# Table of density and volume per atom for crystals of three elements

The table below covers 14 crystals of three elements. Its columns give the density and volume per atom. None of these values was measured. They come from PBE calculations in the unnamed plane-wave code. Mean atomic mass comes straight from the chemical formula, not from the calculations.

| crystal | structure | density (g/cm³) | volume per atom (Å³) | mean atomic mass (u) |
|---|---|---|---|---|
| CuPd5Sn2 | Pmm2 | 10.7 | 16.150 | 104 |
| TiCoSi | P-62m | 5.8 | 12.968 | 45 |
| VSi3C4 | P3m1 | 3.5 | 10.786 | 23 |
| ScAlN2 | R-3m | 4.2 | 9.976 | 25 |
| CdRh2O4 | spinel | 7.3 | 12.505 | 55 |
| TiSiO4 | P-42_1m | 4.2 | 9.309 | 23 |
| ZnGeAs2 | R3m | 5.0 | 23.684 | 72 |
| CuAsS | Pnma | 4.7 | 19.904 | 57 |
| Si2GeSn5 | Cm | 4.9 | 30.546 | 90 |
| SiGe2Sn | Pmm2 | 4.7 | 25.858 | 73 |
| NaCoO2 | R-3m | 4.9 | 9.645 | 28 |
| Cd3TeS2 | P3m1 | 5.0 | 29.196 | 88 |
| Y2Ga8Cu | P4/mmm | 6.4 | 18.916 | 73 |
| ZrCr3N4 | Cmmm | 6.4 | 9.846 | 38 |

Of all crystals here, Si2GeSn5 has the largest volume per atom: 30.546 Å³. TiSiO4 has the smallest volume per atom: 9.309 Å³. Crystals with a larger volume per atom tend to have a higher mean atomic mass as well.

The tendency does not always hold. For SiGe2Sn the volume per atom is 25.858 Å³, for CuPd5Sn2 it is 16.150 Å³. The mean atomic mass of SiGe2Sn is 73 u, which is lower than the 104 u of CuPd5Sn2. The mean volume per atom is 26.696 Å³ for the 3 crystals that contain germanium. It is 14.473 Å³ for all the others.